# A table of mean nearest-neighbour distances for crystals of space group P3m1

The table lists the mean nearest-neighbour distances of 12 crystals of space group P3m1, calculated with MACE-MPA-0 in MACE 0.3.16. The mean atomic mass in the table is not a calculated result but follows directly from the formula.

| crystal | mean atomic mass (u) | mean nearest-neighbour distance (Å) |
|---|---|---|
| Hg5PbTe5Se | 160.6 | 2.8724 |
| CoPdPt | 120.1 | 2.6248 |
| IrMo3 | 120.0 | 2.7342 |
| Ge2SnTeSe2 | 91.6 | 2.7928 |
| In4Ni3Cu3Ag2 | 86.8 | 2.6179 |
| TaNb3N4 | 64.5 | 1.9670 |
| Si3Ge4Sn | 61.7 | 2.4496 |
| ZnCu3S4 | 48.0 | 2.2855 |
| BaSrCaMgGe2O8 | 40.2 | 1.9363 |
| ScAl3Ga2N6 | 29.1 | 1.9412 |
| YAlBN3 | 28.1 | 1.8245 |
| Mg7CdO8 | 25.7 | 2.0019 |

The largest mean nearest-neighbour distance belongs to Hg5PbTe5Se, at 2.8724 Å, while YAlBN3 has the smallest, at 1.8245 Å. As a tendency, the mean atomic mass increases with the mean nearest-neighbour distance, so crystals with a larger mean nearest-neighbour distance mostly show a higher mean atomic mass. Mg7CdO8 goes against this tendency: its mean nearest-neighbour distance is larger than that of BaSrCaMgGe2O8 (2.0019 Å against 1.9363 Å), yet its mean atomic mass is lower (25.7 u against 40.2 u).